# Films with (100) faces compared by density of states near the Fermi level, work function and mean nearest-neighbour distance

Using the unnamed code at the r2SCAN level, we have calculated the density of states near the Fermi level, work function and mean nearest-neighbour distance of 6 films with (100) faces, and the table below sets them side by side.

```
crystal,crystal structure,film,DOS within 0.2 eV of the Fermi level (states/eV per atom),work function (eV),mean nearest-neighbour distance (Å)
NiSi(100),Pmmn,13.3 Å,0.296,4.847,2.300
RuB2(100),Pmmn,5.7 Å,0.334,5.090,1.850
LaNiBP(100),P4/nmm,10.1 Å,0.389,3.353,2.159
RuWO4(100),Cmmm,10.2 Å,0.567,5.713,1.914
TiGe2(100),Fddd,11.2 Å,0.585,4.192,2.536
CsKNF(100),–,"7 Å, K at the surface",0.808,1.011,2.302
```

- On the whole, crystals with a larger mean nearest-neighbour distance tend to have a smaller work function, although the trend is not without exceptions.
- Looking closely, NiSi(100) and LaNiBP(100) do not fit the pattern. The mean nearest-neighbour distance is 2.300 Å for NiSi(100) and 2.159 Å for LaNiBP(100), while the work function is 4.847 eV for NiSi(100) and 3.353 eV for LaNiBP(100), so the work function of NiSi(100) is larger.
- The mean nearest-neighbour distance is largest for TiGe2(100), where it reaches 2.536 Å, and smallest for RuB2(100), where it comes to 1.850 Å.